**Computed ionisation energy and band gap for a set of sheets that contain sulfur**

The entries of the following table give the ionisation energy and band gap of 9 sheets that contain sulfur, as computed with HSE03 in VASP. Structural relaxation had been carried out with PBE+D3(BJ) before the properties were calculated.

```
crystal	form	ionisation energy (eV)	band gap (eV)
GaS	single layer	6.74	3.1
PtS2	single layer	6.97	2.5
SnS2	3 layers	7.14	2.1
InS	turned 180°, S over a hollow	6.44	2.0
MoS2	parallel, S over S	6.03	2.0
GaInSeS	2 layers	6.21	1.9
WS2	2 layers	5.60	1.8
Bi2S3	2 layers	6.38	1.1
GeSnSe2S2	3 layers	6.13	0.7
```

Sorting the crystals by band gap reveals a general tendency for the ionisation energy to be higher where the band gap is larger. A counterexample is provided by MoS2, whose band gap of 2.0 eV is larger than the 1.1 eV of Bi2S3, while its ionisation energy of 6.03 eV is lower than that of Bi2S3, which is 6.38 eV. The ionisation energy ranges from 5.60 eV for WS2 to 7.14 eV for SnS2.